## Volume per atom and transverse speed of sound in a set of crystals that contain carbon

We calculated the volume per atom and transverse speed of sound of 15 crystals that contain carbon with PBE, using VASP 6.6.1. The results are summarized in the table.

```
crystal,structure,volume per atom (Å³),transverse speed of sound (km/s)
WSiC2,R3m,11.78,3.7
HfAlC2,P4/mmm,11.54,3.6
SnC,zinc blende,16.46,3.6
Sc3TlC,Pm-3m,18.91,3.6
HfWC,P3m1,14.15,2.8
GeSiC2,P-4m2,11.32,6.0
BaCd2TeC,P3m1,26.55,1.9
SiC2,P3m1,9.00,7.9
NbAlC2,R-3m,10.54,4.8
Hf5NbC6,C2/m,12.30,4.0
Si4SnC5,I-4m2,11.53,6.1
Ta6CN2,P312,13.61,3.2
Si5C7,P1,9.35,6.8
HfTiC2,P4/mmm,11.47,4.4
Hf6C5,C2/m,13.71,3.6
```

In most cases, a crystal whose transverse speed of sound is higher has a smaller volume per atom. For SnC and Ta6CN2, the relation is reversed. The transverse speed of sound of SnC is higher (3.6 km/s against 3.2 km/s), but its volume per atom is larger (16.46 Å³ against 13.61 Å³). Of the crystals listed, 5 contain silicon. Their mean transverse speed of sound is 6.1 km/s, compared with 3.5 km/s for the others.